## Films with (110) faces, work function, mean nearest-neighbour distance and surface energy

Calculated values, r2SCAN in the unnamed plane-wave code: work function, mean nearest-neighbour distance and surface energy for 6 films with (110) faces, one row per crystal.

```
crystal	crystal structure	film	work function (eV)	mean nearest-neighbour distance (Å)	surface energy (J/m²)
Al2CoRu(110)	Heusler	6.2 Å	4.787	2.4927	2.513
Sc2Ta2GaAs(110)	F222	9.1 Å	3.701	2.7281	1.837
Hf3TiC2N2(110)	P4mm	4.5 Å	2.556	2.1431	1.782
NiCuAgSn(110)	F-43m	6.7 Å	4.622	2.6137	1.049
Ac(110)	fcc	7.8 Å	2.712	3.8841	0.715
Na3Bi(110)	Fm-3m	8.1 Å	3.628	3.1555	0.433
```

Ac(110) has the largest mean nearest-neighbour distance in the table (3.8841 Å), and Hf3TiC2N2(110) has the smallest mean nearest-neighbour distance (2.1431 Å). The surface energy and the mean nearest-neighbour distance tend to move in opposite directions in this table, although a few rows break the pattern. I note Al2CoRu(110) as an exception. Against Hf3TiC2N2(110), it has the higher surface energy (2.513 J/m² against 1.782 J/m²), while its mean nearest-neighbour distance is larger (2.4927 Å against 2.1431 Å).